For 7 crystals of space group P-62m, the minimum direct gaps were computed at the GLLB-SC level in GPAW and are listed here. The crystal structures had been relaxed with PBEsol before these calculations. The mean atomic mass was not a result of the calculations. It follows from the formula.

```
crystal,minimum direct gap (eV),mean atomic mass (u)
NaS,2.940,28
Mg2SnF6,6.787,31
Ba2H3NO6,4.331,32
KS,3.576,36
KSe,2.345,59
NaSrAs,2.504,62
KTe,1.603,83
```

At the top of the range for minimum direct gap was Mg2SnF6 with 6.787 eV. At the bottom was KTe with 1.603 eV. There was a general trend in the table for the mean atomic mass to be lower when the minimum direct gap was larger. An exception to this was found in Ba2H3NO6 compared with NaS: 4.331 eV against 2.940 eV for the minimum direct gap, which is larger for Ba2H3NO6, but 32 u against 28 u for the mean atomic mass, which is higher for Ba2H3NO6. The mean minimum direct gap was 2.508 eV among the 3 crystals that contain potassium and 4.141 eV among the rest. The minimum direct gap fell steadily along KS 3.576 eV, KSe 2.345 eV, KTe 1.603 eV, a series in which one element was replaced by the next one down its group.